### Calculated mean nearest-neighbour distance and elastic constant C11 of crystals of space group R3m

We ran PET-MAD-S 1.6+D3(BJ) calculations in UPET for 12 crystals of space group R3m and report their mean nearest-neighbour distance and elastic constant C11 in the following table. No calculation was needed for the mean atomic mass, which is given by the formula.

```
crystal      mean nearest-neighbour distance (Å)  mean atomic mass (u)  C11 (GPa)
BiSbSe3                                     2.85                113.53      75.52
ScBiTeSe2                                   2.82                107.90      84.77
ZnPbSe2                                     2.58                107.63      73.76
CdHg4S5                                     2.55                107.51      78.43
InSbSe3                                     2.76                 94.70      77.12
Zn4Te3Se                                    2.56                 90.41      90.61
LuAgNF                                      2.30                 78.96     194.45
AlGa3In3As7                                 2.48                 78.93     109.06
Zn2CdHgS4                                   2.39                 71.50      94.70
Zn2Cd2SeS3                                  2.42                 66.34      96.14
Al3GaAs3P                                   2.41                 50.80     136.95
ZnSiN2                                      1.77                 30.37     355.13
```

ZnSiN2 has the highest elastic constant C11 in the table, 355.13 GPa, and ZnPbSe2 the lowest, 73.76 GPa. In most cases, the crystal with the higher elastic constant C11 has the smaller mean nearest-neighbour distance. Compare ScBiTeSe2 and ZnPbSe2: ScBiTeSe2 has a higher elastic constant C11, 84.77 GPa against 73.76 GPa, and still its mean nearest-neighbour distance of 2.82 Å is larger than the 2.58 Å of ZnPbSe2. For the 6 entries that contain selenium, the elastic constant C11 averages 82.99 GPa. The remaining entries average 161.45 GPa.